Crystals of two elements: isotopically pure lattice thermal conductivity at 300 K and heat capacity at 300 K

The values in this table are calculated isotopically pure lattice thermal conductivity at 300 K and heat capacity at 300 K for 8 crystals of two elements, obtained with PBEsol as implemented in VASP.

| crystal | structure | lattice thermal conductivity at 300 K, single isotopes (W/(m K)) | isobaric heat capacity at 300 K (J/(K·mol of atoms)) |
|---|---|---|---|
| AlN | R3m | 208 | 15.27 |
| AlN | P4_2/mnm | 215 | 15.36 |
| SnO2 | I4_1/amd | 20 | 18.95 |
| HfS2 | Fd-3m | 5 | 22.77 |
| OsAs2 | Pnnm | 31 | 23.12 |
| BaS3 | P-42_1m | 2 | 23.44 |
| MgTe | R3m | 8 | 23.53 |
| MgTe2 | Pa-3 | 3 | 24.25 |

Where the isotopically pure lattice thermal conductivity at 300 K is higher, the heat capacity at 300 K is mostly lower. AlN (P4_2/mnm) and AlN (R3m) go against this tendency. The isotopically pure lattice thermal conductivity at 300 K of AlN (P4_2/mnm) is higher (215 W/(m K) against 208 W/(m K)), yet its heat capacity at 300 K is higher: 15.36 J/(K·mol of atoms) against 15.27 J/(K·mol of atoms). At 24.25 J/(K·mol of atoms), the heat capacity at 300 K of MgTe2 is the highest in the table. The lowest is that of AlN (R3m), at 15.27 J/(K·mol of atoms).